# Table of calculated band gap and effective hole mass: crystals that contain magnesium

Listed below are 13 crystals that contain magnesium together with their band gap and effective hole mass. Each value comes from a calculation with LAK in VASP 6.6.1. Before these calculations, the structures were relaxed with PBE.

| crystal | structure | band gap (eV) | hole mass (mₑ) |
|---|---|---|---|
| Mg2TiGeO6 | R3 | 3.8 | 1.681 |
| Mg2Zn3O5 | R3m | 2.0 | 0.985 |
| BaMgSe2 | R-3m | 2.4 | 0.432 |
| Mg3Cd5SeS7 | R3m | 2.1 | 0.629 |
| Mg2Ge2AsP3 | C2 | 2.0 | 0.307 |
| Mg2SiGeO6 | R3 | 5.4 | 2.250 |
| MgHfSi2O7 | C2 | 5.5 | 2.651 |
| MgS | P6_3mc | 4.5 | 0.871 |
| Mg2ZnCdO4 | R3m | 2.1 | 1.238 |
| MgHgTeSe | R3m | 0.6 | 0.168 |
| MgSe | P6_3mc | 3.6 | 0.679 |
| MgGeAsP | I2_12_12_1 | 1.9 | 0.276 |
| MgSiO3 | C2/c | 5.3 | 3.485 |

At the upper end of the band gap values is MgHfSi2O7, with 5.5 eV. At the lower end is MgHgTeSe, with 0.6 eV. In most cases, a larger effective hole mass goes together with a larger band gap. One exception: Mg2Zn3O5 has a larger effective hole mass than BaMgSe2 (0.985 mₑ against 0.432 mₑ), while the band gap of Mg2Zn3O5 is smaller (2.0 eV against 2.4 eV). The mean band gap is 5.4 eV for the 3 crystals that contain silicon, and 2.5 eV for all the others.